### Calculated bulk modulus, Debye temperature and effective hole mass of crystals that contain cadmium

Below are 10 crystals that contain cadmium with their bulk modulus, Debye temperature and effective hole mass, all computed with PBEsol using VASP.

| crystal | structure | bulk modulus (GPa) | elastic Debye temperature (K) | hole mass (mₑ) |
|---|---|---|---|---|
| MgZn2CdO4 | I-42m | 127.5 | 358 | 0.51 |
| Mg2CdC3N6 | C2/m | 101.0 | 427 | 1.02 |
| Be3CdSeS3 | R3m | 78.1 | 420 | 0.46 |
| ZnCd4Se2S3 | Imm2 | 59.8 | 220 | 0.25 |
| ZnCdSe2 | Cm | 57.4 | 216 | 0.20 |
| Mg3Zn2CdSe6 | P3m1 | 53.0 | 229 | 0.43 |
| ZnCd3Te2S2 | Cmm2 | 52.7 | 200 | 0.18 |
| Zn2CdHgTe4 | P-42m | 45.9 | 179 | 0.09 |
| Mg2ZnCdTe4 | P3m1 | 40.0 | 177 | 0.30 |
| AlGaCdSe4 | I-4 | 37.2 | 229 | 0.31 |

On the whole, the effective hole mass is larger for crystals whose Debye temperature is higher. Not every pair fits. Although the Debye temperature of ZnCdSe2 is higher than that of Mg2ZnCdTe4 (216 K, 177 K), its effective hole mass, 0.20 mₑ, is smaller than the 0.30 mₑ of Mg2ZnCdTe4.

Of all entries, Mg2CdC3N6 reaches the largest effective hole mass, 1.02 mₑ, while Zn2CdHgTe4 has the smallest effective hole mass, 0.09 mₑ. Mg2CdC3N6 and Be3CdSeS3 have nearly the same Debye temperature (427 K and 420 K) but clearly different effective hole masses (1.02 mₑ and 0.46 mₑ).